The table lists band gap, effective electron mass and mean nearest-neighbour distance for 7 crystals that contain nitrogen, calculated with SCAN in VASP.

```
crystal,structure,band gap (eV),electron mass (mₑ),mean nearest-neighbour distance (Å)
ScBN2,R3m,2.9,1.382,1.702
BaTaNO2,P4mm,1.8,0.516,2.115
Al3BN4,Cm,4.5,0.440,1.729
Y2Sc5InN8,C222,0.9,0.303,2.258
Y2AlInN4,P-4m2,0.5,0.201,2.119
GeSn5N8,F-43m,0.7,0.114,2.056
Sn3N4,P6_3/m,0.4,0.098,2.031
```

The band gap ranges from 0.4 eV for Sn3N4 to 4.5 eV for Al3BN4. Crystals with a larger effective electron mass tend to have a larger band gap. Not every pair fits. Although the effective electron mass of ScBN2 is larger than that of Al3BN4 (1.382 mₑ, 0.440 mₑ), its band gap, 2.9 eV, is smaller than the 4.5 eV of Al3BN4.